# Films with (010) faces: maximum atomic spin moment and density of states near the Fermi level

The table lists maximum atomic spin moment and density of states near the Fermi level for 10 films with (010) faces. All values were calculated with PBEsol in SIESTA. Geometries come from a prior relaxation with PBE.

```
crystal,crystal structure,film,max. spin moment of an atom (μB),DOS within 0.2 eV of the Fermi level (states/eV per atom)
CoNiCu(010),Imm2,9.0 Å,1.88,1.249
CrNiTe2(010),Imm2,11.4 Å,3.98,0.722
VNi2(010),Immm,5.3 Å,1.12,1.493
TiV3O8(010),Immm,9.7 Å,1.64,0.294
TiVO4(010),Cmmm,9.9 Å,1.34,0.355
MnFeCo2(010),Immm,6.1 Å,3.50,1.043
FeCoB2(010),Pmc2_1,11.8 Å,2.48,0.738
Fe3CoNi2(010),C2/m,5.4 Å,2.98,1.132
Fe4Ni(010),Fmmm,8.0 Å,2.86,0.962
FeCo(010),P2_1/m,12.0 Å,2.86,0.933
```

VNi2(010) and TiV3O8(010) mark the two ends of the range in density of states near the Fermi level, with 1.493 states/eV per atom and 0.294 states/eV per atom. Across these crystals, knowing the density of states near the Fermi level says little about the maximum atomic spin moment. For the 5 entries that contain nickel, the mean density of states near the Fermi level comes to 1.112 states/eV per atom, while the rest come to 0.673 states/eV per atom.